## Calculated density and band gap for crystals of the CsCl type

Each row below is one of 6 crystals of the CsCl type, with its density and band gap as calculated by VASP using LDA.

```
crystal  density (g/cm³)  band gap (eV)
MnRh                10.2           0.00
LaBi                 9.4           0.00
TiNi                 7.0           0.00
CsBr                 4.9           4.50
RbBr                 4.4           4.13
KBr                  3.5           4.06
```

In the series KBr 4.06 eV, RbBr 4.13 eV, CsBr 4.50 eV, only one element changes, moving down its group, and the band gap rises at each step. As a rule of thumb for this set, the higher the density, the smaller the band gap, with some exceptions. One exception is CsBr. Its density is higher than that of KBr (4.9 g/cm³ against 3.5 g/cm³), yet its band gap is larger (4.50 eV against 4.06 eV). Averaged over the 3 crystals that contain bromine, the band gap is 4.23 eV. For the remaining crystals it is 0.00 eV.